### A table of crystals that contain silicon and their mean nearest-neighbour distance, effective electron mass, formation energy and minimum direct gap

This table collects 12 crystals that contain silicon together with their mean nearest-neighbour distance, effective electron mass, formation energy and minimum direct gap. The values come from calculations with rSCAN, run in VASP 6.6.1.

```
crystal	structure	mean nearest-neighbour distance (Å)	electron mass (mₑ)	formation energy (eV/atom)	minimum direct gap (eV)
Zr3Si5C8	P-4	1.954	0.5	-0.14	0.668
TiSiC2	P-4m2	1.939	0.5	-0.18	0.790
HfPtSi	half-Heusler	2.625	1.1	-1.11	2.470
HgSiPN	P3m1	1.984	0.1	0.07	0.341
SiGeO4	P2_1	1.629	0.5	-2.40	5.207
Si3Ge3N8	R-3m	1.887	0.4	-0.65	3.296
SnSiO4	P2_1	1.666	0.6	-2.24	3.827
Si2GeSnO8	Pmmm	1.833	0.3	-2.24	3.212
Hf3Si5C8	P-4	1.949	0.5	-0.19	0.802
Al2Si2O7	Fd-3m	1.795	0.4	-2.90	5.176
TiSi2GeO8	Immm	1.810	1.2	-2.71	2.110
HfSiC2	P3m1	1.943	0.4	-0.20	1.653
```

The mean nearest-neighbour distance runs from 1.629 Å for SiGeO4 up to 2.625 Å for HfPtSi. Crystals with a larger minimum direct gap mostly have a smaller mean nearest-neighbour distance. Here is one case that does not fit: the minimum direct gap is 2.470 eV for HfPtSi and 0.790 eV for TiSiC2, while the mean nearest-neighbour distance is 2.625 Å for HfPtSi and 1.939 Å for TiSiC2, so HfPtSi has the larger mean nearest-neighbour distance of the two.